## Volume per atom, bulk modulus and Poisson's ratio of crystals of four elements, as calculated

The table below lists 8 crystals of four elements with their volume per atom, bulk modulus and Poisson's ratio. All of these values come from SevenNet-l3i5 calculations run in SevenNet 0.13.0.

| crystal | structure | volume per atom (Å³) | bulk modulus (GPa) | Poisson's ratio |
|---|---|---|---|---|
| ScZrTaO6 | P4_2nm | 12.5 | 196.9 | 0.3063 |
| Ti3Co3Si2Ge | P-62m | 13.2 | 155.7 | 0.3116 |
| GaIn3Sb2As2 | R3m | 31.5 | 40.2 | 0.3182 |
| BaSr2Ru3O9 | Cmmm | 12.9 | 164.4 | 0.3334 |
| CoCuAgIr | P3m1 | 14.0 | 174.9 | 0.3415 |
| VInSi2O8 | I-4m2 | 10.5 | 193.3 | 0.3570 |
| MgGaInS4 | R3m | 22.1 | 65.3 | 0.3798 |
| Cd4SiGeO8 | P3m1 | 14.2 | 93.9 | 0.3919 |

The volume per atom and the bulk modulus mostly pull in opposite directions here. Where the volume per atom is larger, the bulk modulus is usually lower. Not every pair fits. For ScZrTaO6 the volume per atom is 12.5 Å³ and for VInSi2O8 it is 10.5 Å³, so ScZrTaO6 is ahead there. Its bulk modulus, however, is higher: 196.9 GPa for ScZrTaO6, 193.3 GPa for VInSi2O8.

Of all the crystals here, GaIn3Sb2As2 has the largest volume per atom, at 31.5 Å³, and VInSi2O8 has the smallest, at 10.5 Å³. Take CoCuAgIr and Cd4SiGeO8, with volume per atom values of 14.0 Å³ and 14.2 Å³. Those are nearly the same, but the bulk modulus comes out as 174.9 GPa for CoCuAgIr and 93.9 GPa for Cd4SiGeO8.